# Distance to the site's neighbours and change in volume per atom of point defects in crystals that contain zirconium

For 13 point defects in crystals that contain zirconium, the distance to the site's neighbours and change in volume per atom were calculated with MACE-MPA-0. The calculations were done in MACE. The table shows the results.

```
crystal    crystal structure                      defect  mean distance to neighbours (Å)  change in volume (%)
ZrBN2Cl                I-4m2   O-doped, cell of 25 atoms                            1.297                 2.477
ZrH                 P4_2/mmc                    6.25% Hf                            2.016                -0.221
Zr2TiGeO8                 Cm                     4.17% N                            2.050                 0.297
ZrTa2C3                 C2/m                       25% W                            2.247                -1.125
Mg2Zr3O8              P6_3mc  Bi-doped, cell of 26 atoms                            2.291                 2.451
Zr3C2                   R-3c                    8.33% Hf                            2.291                -0.348
ZrO2                  P2_1/c  Gd-doped, cell of 24 atoms                            2.330                 3.354
Zr2TiN3                 Immm                     16.7% O                            2.358                 1.020
Zr2Hf5N7                C2/m                     7.14% O                            2.365                 0.355
Zr4HfN5                 R-3m   O-doped, cell of 30 atoms                            2.387                 0.333
ZrHfN2                  Pmma                      25% Pb                            2.471                 4.633
Zr2Ag                 I4/mmm                      20% In                            3.128                 1.041
SrZrIn6               P4/mmm                    8.33% Al                            3.242                -1.723
```

I could not find a clear trend between the change in volume per atom and the distance to the site's neighbours in this table. The change in volume per atom of O-doped ZrBN2Cl (2.477 %) is almost equal to that of Bi-doped Mg2Zr3O8 (2.451 %). Yet the distance to the site's neighbours differs clearly, with 1.297 Å for O-doped ZrBN2Cl and 2.291 Å for Bi-doped Mg2Zr3O8.